This table holds calculated longitudinal speed of sound and density for 6 crystals of space group C2/m. The calculations used LDA as implemented in GPAW.

```
crystal     longitudinal speed of sound (km/s)  density (g/cm³)
Li6H5F                                    9.64            1.176
Li2HF                                     8.39            1.810
Na2LiY3S6                                 5.40            3.454
BaSr3Li4P4                                5.38            3.514
Ba3SrLi4P4                                4.91            3.857
AlInCu2O4                                 6.39            6.043
```

- AlInCu2O4 has the highest density in the table (6.043 g/cm³), and Li6H5F has the lowest density (1.176 g/cm³).
- In most cases, the density is lower where the longitudinal speed of sound is higher.
- AlInCu2O4 runs against this: its longitudinal speed of sound is higher than that of BaSr3Li4P4 (6.39 km/s against 5.38 km/s), yet its density is higher (6.043 g/cm³ against 3.514 g/cm³).